This table holds calculated surface energy and mean nearest-neighbour distance for 12 films with (100) faces that contain palladium, obtained with MACE-MPA-0 in MACE 0.3.16.

```
crystal,crystal structure,film,surface energy (J/m²),mean nearest-neighbour distance (Å)
PdPtGe2(100),Pmn2_1,3.7 Å,0.8,2.517
FeNi2Pd(100),I4/mmm,7.3 Å,2.1,2.511
CoPdSi2(100),P2_1,9.2 Å,1.1,2.374
NiPdGe(100),Pmn2_1,5.8 Å,1.3,2.432
GaPd2Sb(100),Pmn2_1,3.7 Å,0.7,2.511
Pd3Pt2(100),C2/m,4.0 Å,1.6,2.694
LaPd2As2(100),I4/mmm,6.5 Å,1.0,2.641
PdPtS2(100),P2/m,21.4 Å,0.7,2.331
SrPd2As2(100),I4/mmm,8.7 Å,0.7,2.650
NiPd(100),C2/m,4.3 Å,1.5,2.535
Ag2PdO2(100),Immm,10.7 Å,1.1,2.127
CeGa2Pd2(100),P4/nmm,4.2 Å,1.0,2.641
```

Across the table, the surface energy gave no clear indication of the mean nearest-neighbour distance. For the crystals that contain nickel, 3 in all, the mean surface energy came to 1.6 J/m². The others averaged 1.0 J/m².